Calculated transverse speed of sound, lattice parameter a and longitudinal speed of sound for crystals with the fcc structure

The table below contains 13 crystals with the fcc structure. For each of them it gives the transverse speed of sound, lattice parameter a and longitudinal speed of sound, which were calculated with PET-OMat-S using UPET.

| crystal | transverse speed of sound (km/s) | a (Å) | longitudinal speed of sound (km/s) |
|---|---|---|---|
| La | 1.32 | 5.273 | 2.394 |
| Pt | 1.49 | 3.969 | 3.879 |
| Pd | 1.77 | 3.943 | 4.242 |
| Y | 1.90 | 5.057 | 3.536 |
| Zr | 2.04 | 4.527 | 4.274 |
| Sc | 2.60 | 4.620 | 5.023 |
| Mn | 2.72 | 3.549 | 4.369 |
| Al | 3.14 | 4.035 | 6.408 |
| Co | 3.29 | 3.516 | 5.757 |
| Fe | 3.33 | 3.457 | 5.144 |
| Tc | 3.35 | 3.869 | 6.105 |
| Rh | 3.41 | 3.830 | 5.961 |
| Ru | 3.69 | 3.810 | 6.502 |

Ru has the highest transverse speed of sound in this set, 3.69 km/s, while La has the lowest, 1.32 km/s. Crystals with a higher transverse speed of sound mostly have a higher longitudinal speed of sound as well, though not in every case. Compare Fe with Al. Although Fe has the higher transverse speed of sound (3.33 km/s, against 3.14 km/s for Al), its longitudinal speed of sound of 5.144 km/s is lower than the 6.408 km/s of Al.